The table below lists the band gap, ionisation energy and electron affinity of 9 films that contain aluminium, all calculated with SCAN in GPAW 26.7.0. Before these runs, the structures had been relaxed using PBEsol.

```
crystal,crystal structure,film,band gap (eV),ionisation energy (eV),electron affinity (eV)
AlH3(010),Pnnm,11.0 Å,3.39,6.58,3.185
AlGaB2N4(010),Cm,7.1 Å,2.43,5.49,3.062
Al2GaAs2P(11-20),P3m1,4.0 Å,2.15,5.87,3.715
Al2GaAs3(11-20),P3m1,8.0 Å,1.32,5.49,4.168
Al3As2P(010),Cc,17.9 Å,1.24,5.70,4.455
AlGa2P3(100),Imm2,5.8 Å,0.66,5.77,5.111
AlP(110),zinc blende,5.8 Å,0.58,5.80,5.227
Al3Ga2As3P2(010),Cm,5.9 Å,0.52,5.60,5.077
Al2InAs3(100),I-4m2,6.2 Å,0.38,5.31,4.934
```

The band gap ranged from 0.38 eV for Al2InAs3(100) up to 3.39 eV for AlH3(010). Crystals with a larger band gap mostly had a smaller electron affinity. One case ran the other way: AlGa2P3(100), with the larger band gap (0.66 eV against 0.38 eV for Al2InAs3(100)), had an electron affinity of 5.111 eV, larger than the 4.934 eV of Al2InAs3(100).